Below are 6 films that contain strontium with their density of states near the Fermi level and net spin moment per atom. All values were calculated with r2SCAN in the unnamed code.

```
crystal            crystal structure    film  DOS within 0.2 eV of the Fermi level (states/eV per atom)  net moment per atom (μB)
Sr3MnN3(0001)                 P6_3/m  13.0 Å                                                       0.26                     0.286
Sr2CoCu2S2O2(100)             I4/mmm   5.7 Å                                                       0.16                     0.322
Sr2VO4(001)                   I4/mmm  12.6 Å                                                       0.32                     0.142
Sr2FeO3(001)                    Immm  12.4 Å                                                       0.12                     0.661
Sr2Fe2Se2OF2(100)             I4/mmm   8.0 Å                                                       0.14                     0.889
Sr2CrO4(001)                  I4/mmm  18.8 Å                                                       0.42                     0.286
```

The table suggests that the net spin moment per atom tends to be smaller in crystals whose density of states near the Fermi level is higher, at least as a rule. The trend breaks down for Sr2Fe2Se2OF2(100) and Sr2FeO3(001). Although Sr2Fe2Se2OF2(100) has the higher density of states near the Fermi level of the two (0.14 states/eV per atom and 0.12 states/eV per atom), its net spin moment per atom is larger than that of Sr2FeO3(001) (0.889 μB and 0.661 μB). The density of states near the Fermi level ranges from 0.12 states/eV per atom for Sr2FeO3(001) up to 0.42 states/eV per atom for Sr2CrO4(001).